Calculation of density of states near the Fermi level and change in volume per atom for mercury-doped crystals

The density of states near the Fermi level and change in volume per atom of 10 mercury-doped crystals were obtained from PBEsol calculations performed with VASP and are collected in the table.

| crystal | crystal structure | defect | DOS within 0.4 eV of the Fermi level (states/eV per atom) | change in volume (%) |
|---|---|---|---|---|
| GaInSbP | P3m1 | Hg-doped, cell of 36 atoms | 0.194 | -1.0 |
| Hf2InC | P6_3/mmc | Hg-doped, cell of 32 atoms | 0.309 | -0.1 |
| AuPt | WC type | Hg-doped, cell of 36 atoms | 0.559 | 0.4 |
| AuPd | R-3m | Hg-doped, cell of 32 atoms | 0.691 | 0.5 |
| Ag2O | CdI2 type | Hg-doped, cell of 27 atoms | 0.524 | 1.1 |
| Al2Cu | Cmcm | Hg-doped, cell of 36 atoms | 0.324 | 1.1 |
| TiAl6Mo | P4/mmm | Hg-doped, cell of 32 atoms | 0.402 | 1.3 |
| AlPd | CsCl type | Hg-doped, cell of 32 atoms | 0.327 | 1.5 |
| AlGa3PN3 | P3m1 | Hg-doped, cell of 32 atoms | 0.069 | 1.7 |
| Al2Pt | antifluorite | Hg-doped, cell of 24 atoms | 0.385 | 1.8 |

For the crystals listed, the density of states near the Fermi level does not follow the change in volume per atom in any evident way. The extremes of the change in volume per atom are given by Hg-doped Al2Pt with 1.8 % at the upper end and by Hg-doped GaInSbP with -1.0 % at the lower end. The 5 crystals that contain aluminium have a mean change in volume per atom of 1.5 %, while the mean for the others is 0.2 %.